Using MACE 0.3.16 and MACE-MPA-0, we calculated the elastic constant C11, elastic constant C12 and Poisson's ratio for 19 crystals of the Cu3Au type, and the table shows the results.

| crystal | C11 (GPa) | C12 (GPa) | Poisson's ratio |
|---|---|---|---|
| La3Mg | 36.3 | 17.34 | 0.2352 |
| CaIn3 | 50.3 | 19.94 | 0.2494 |
| AgBi3 | 51.3 | 44.07 | 0.4323 |
| YPb3 | 58.2 | 43.27 | 0.3813 |
| LiGa3 | 62.7 | 31.13 | 0.3397 |
| LaGa3 | 100.0 | 34.23 | 0.2167 |
| Ti3Ag | 114.8 | 109.32 | 0.4256 |
| Ag3Ru | 131.7 | 99.25 | 0.3499 |
| MnCu3 | 148.8 | 113.15 | 0.3393 |
| AlCu3 | 156.3 | 121.32 | 0.3431 |
| ScNi3 | 226.4 | 114.53 | 0.2958 |
| LiPt3 | 242.0 | 136.94 | 0.3032 |
| Pt3Sn | 261.6 | 176.95 | 0.3874 |
| Ni3Pt | 292.2 | 172.90 | 0.3094 |
| InIr3 | 334.3 | 204.76 | 0.3245 |
| FePt3 | 346.9 | 198.12 | 0.3228 |
| NiW3 | 349.3 | 254.76 | 0.3803 |
| VRh3 | 410.8 | 185.65 | 0.2626 |
| TaIr3 | 637.5 | 269.39 | 0.2617 |

- No crystal in the table exceeds the elastic constant C12 of TaIr3, at 269.39 GPa, and none falls below that of La3Mg, at 17.34 GPa.
- A higher elastic constant C12 mostly comes with a higher elastic constant C11.
- AgBi3 and LiGa3 go against this trend. AgBi3 has the higher elastic constant C12 (44.07 GPa against 31.13 GPa), yet its elastic constant C11 is lower, at 51.3 GPa against 62.7 GPa.